### Computed values of elastic constant C11 and Young's modulus in crystals of space group P-43m

The workflow computed elastic constant C11 and Young's modulus for 12 crystals of space group P-43m. It used r2SCAN as the method and VASP as the program. The results are collected in the following table.

```
crystal   C11 (GPa)  Young's modulus (GPa)
Cd3PbTe4       43.4                     11
CdHg3Te4       50.1                     36
Si3Bi4         63.6                     53
In4Sb3As       66.7                     58
Ge7Sn         111.7                    113
BeCu3S4       123.4                     89
SiGe7         133.5                    138
Sn5C3         133.7                    110
Si3P4         139.3                    149
Ge7C          144.9                    145
Ga4PN3        235.4                    230
Ge5C3         246.7                    256
```

For Ge5C3, the Young's modulus is 256 GPa. No other crystal in the table reaches this value. At the other end, Cd3PbTe4 has the lowest Young's modulus, 11 GPa. Sorting by Young's modulus gives a rough picture of the elastic constant C11. Crystals with a higher Young's modulus mostly also have a higher elastic constant C11. The tendency does not hold for every pair. For Ge7Sn, the Young's modulus is higher than for BeCu3S4 (113 GPa and 89 GPa), but the elastic constant C11 is lower (111.7 GPa and 123.4 GPa).